Listed below are the minimum direct gaps of 12 crystals that contain carbon, as calculated with r2SCAN in Quantum ESPRESSO. The crystal structures had previously been relaxed with PBEsol. The mean atomic mass listed in the table is obtained from the formula alone, not from the calculations.

| crystal | structure | minimum direct gap (eV) | mean atomic mass (u) |
|---|---|---|---|
| TaAlC2 | P6_3mc | 1.1 | 58 |
| HfSiC2 | P6_3mc | 1.3 | 58 |
| K2PdC2 | P-3m1 | 1.5 | 42 |
| NbAlC2 | P6_3mc | 0.6 | 36 |
| Na2PdC2 | P-3m1 | 1.0 | 35 |
| TiSiC2 | P6_3mc | 1.3 | 25 |
| TiSiC2 | P3m1 | 1.3 | 25 |
| K2ZnC2O6 | R-3m | 3.7 | 24 |
| Al2CO | P-6m2 | 2.3 | 20 |
| K2MgC2O6 | R-3m | 4.8 | 20 |
| Li2Mg2CS | P4mm | 1.7 | 18 |
| CO2 | P6_422 | 7.0 | 15 |

In most cases, the mean atomic mass is lower where the minimum direct gap is larger. An exception to this tendency is provided by HfSiC2 and Na2PdC2: HfSiC2 has the larger minimum direct gap of the two (1.3 eV against 1.0 eV), yet its mean atomic mass (58 u) is higher than that of Na2PdC2 (35 u). When the table is divided into the 4 crystals that contain oxygen and the others, mean minimum direct gaps of 4.5 eV and 1.2 eV are found, respectively.